## The net spin moment per atom and density of states near the Fermi level of films with (10-10) faces

Here we compare 16 films with (10-10) faces. For each, the table gives the net spin moment per atom and density of states near the Fermi level. These were calculated with PBE, using Quantum ESPRESSO.

| crystal | crystal structure | film | net moment per atom (μB) | DOS within 0.2 eV of the Fermi level (states/eV per atom) |
|---|---|---|---|---|
| NiRu3(10-10) | – | 9 Å, Ni at the surface | 0.03 | 1.6 |
| NiCu(10-10) | R-3m | 4.4 Å | 0.25 | 1.2 |
| Ni3Cu(10-10) | – | 9 Å, Cu at the surface | 0.45 | 1.6 |
| Ni3Au(10-10) | – | 9 Å, Au at the surface | 0.47 | 1.6 |
| TiFeS2(10-10) | P-3m1 | 5.8 Å | 0.55 | 0.9 |
| Ni2Pd(10-10) | CdI2 type | 4.6 Å | 0.64 | 1.9 |
| Ni(10-10) | hcp | 12.9 Å | 0.69 | 2.0 |
| ZnCo(10-10) | P6/mmm | 7.1 Å | 0.70 | 0.9 |
| NbMnP2(10-10) | P-3m1 | 8.6 Å | 0.74 | 0.7 |
| CoCu(10-10) | NiAs type | 8.6 Å | 0.86 | 1.0 |
| FeGe(10-10) | P6/mmm | 7.2 Å | 0.89 | 0.9 |
| CrSb(10-10) | NiAs type | 7.0 Å | 1.51 | 0.4 |
| MnFeTe2(10-10) | P-3m1 | 3.6 Å | 1.61 | 1.0 |
| FePd(10-10) | R-3m | 4.7 Å | 1.68 | 0.8 |
| MnBi(10-10) | NiAs type | 14.9 Å | 1.79 | 0.5 |
| MnTe(10-10) | NiAs type | 14.6 Å | 2.07 | 0.6 |

The net spin moment per atom and the density of states near the Fermi level tend to move in opposite directions. A larger net spin moment per atom mostly comes with a lower density of states near the Fermi level. One exception is Ni(10-10) against NiCu(10-10). Ni(10-10) has the larger net spin moment per atom (0.69 μB against 0.25 μB). Yet its density of states near the Fermi level is higher: 2.0 states/eV per atom against 1.2 states/eV per atom. MnFeTe2(10-10) and NbMnP2(10-10) give another counterexample. Here MnFeTe2(10-10) has a larger net spin moment per atom than NbMnP2(10-10), at 1.61 μB versus 0.74 μB. But the density of states near the Fermi level of MnFeTe2(10-10) is higher, at 1.0 states/eV per atom versus 0.7 states/eV per atom. The net spin moment per atom is largest for MnTe(10-10) (2.07 μB). It is smallest for NiRu3(10-10) (0.03 μB).